**Calculated volume per atom, shear modulus and Poisson's ratio of crystals of two elements**

We report calculated volume per atom, shear modulus and Poisson's ratio for 9 crystals of two elements. Calculations used PBE in GPAW.

| crystal | structure | volume per atom (Å³) | shear modulus (GPa) | Poisson's ratio |
|---|---|---|---|---|
| Mn3Al | Fm-3m | 11.70 | 90 | 0.28 |
| CdCu | CsCl type | 16.31 | 26 | 0.37 |
| AuPt | R-3m | 16.81 | 45 | 0.39 |
| YN | P6_3/mmc | 17.15 | 53 | 0.32 |
| HfAl | P4/mmm | 18.93 | 62 | 0.26 |
| CaAl2 | cubic Laves | 21.53 | 42 | 0.20 |
| SrGa3 | Cu3Au type | 23.29 | 27 | 0.22 |
| CeMg | CsCl type | 28.39 | 21 | 0.23 |
| K3Bi | P6_3/mmc | 46.01 | 6 | 0.27 |

- In most cases the volume per atom is smaller where the shear modulus is higher.
- For HfAl and CdCu the trend does not hold: HfAl has the higher shear modulus (62 GPa, 26 GPa for CdCu), and its volume per atom of 18.93 Å³ is larger than the 16.31 Å³ of CdCu.
- Among the listed crystals, volume per atom is largest for K3Bi (46.01 Å³) and smallest for Mn3Al (11.70 Å³).

As PBE tends to overestimate volumes slightly, the calculated densities are expected to be slightly low.